What follows is a table of maximum zone-centre phonon frequency without LO shift, formation energy and density for 16 crystals of space group P4/mmm, computed with MACE 0.3.16 at the MACE-MPA-0 level.

| crystal | max. phonon at Γ, no LO shift (cm⁻¹) | formation energy (eV/atom) | density (g/cm³) |
|---|---|---|---|
| K3Ta2NbS9 | 337.06 | -0.9648 | 4.1 |
| BaZr2PbS6 | 392.28 | -1.3248 | 4.7 |
| Sr3ZrTi2O9 | 801.08 | -3.2916 | 5.0 |
| Al2Rh | 341.40 | -0.7121 | 5.2 |
| BaNbPO2 | 319.32 | -1.9594 | 5.5 |
| La4BiSbS4 | 279.76 | -1.5288 | 5.5 |
| Ni3IrSi8 | 338.06 | -0.3947 | 5.9 |
| Al2CoMo | 310.51 | -0.3395 | 6.5 |
| BaZr2PbO6 | 725.43 | -2.9593 | 6.8 |
| Ca2Ir2O5 | 884.24 | -1.5166 | 7.6 |
| NbInPb2O6 | 719.34 | -1.8373 | 8.3 |
| InNi6As | 240.77 | -0.1265 | 9.1 |
| Fe2CoRu | 234.10 | 0.0780 | 9.1 |
| InPd2Sn | 151.68 | -0.2989 | 9.7 |
| ZrHfN2 | 455.27 | -1.7766 | 10.4 |
| Fe3Ni4Pt | 250.08 | -0.0966 | 10.4 |

The maximum zone-centre phonon frequency without LO shift is highest for Ca2Ir2O5, with 884.24 cm⁻¹, and lowest for InPd2Sn, with 151.68 cm⁻¹. The formation energies and maximum zone-centre phonon frequencies without LO shift in the table broadly move in opposite directions, so that a crystal with a higher formation energy usually has a lower maximum zone-centre phonon frequency without LO shift. Set against BaNbPO2, BaZr2PbS6 breaks the pattern: with -1.3248 eV/atom its formation energy is higher than the -1.9594 eV/atom of BaNbPO2, but with 392.28 cm⁻¹ its maximum zone-centre phonon frequency without LO shift is higher than the 319.32 cm⁻¹ of BaNbPO2.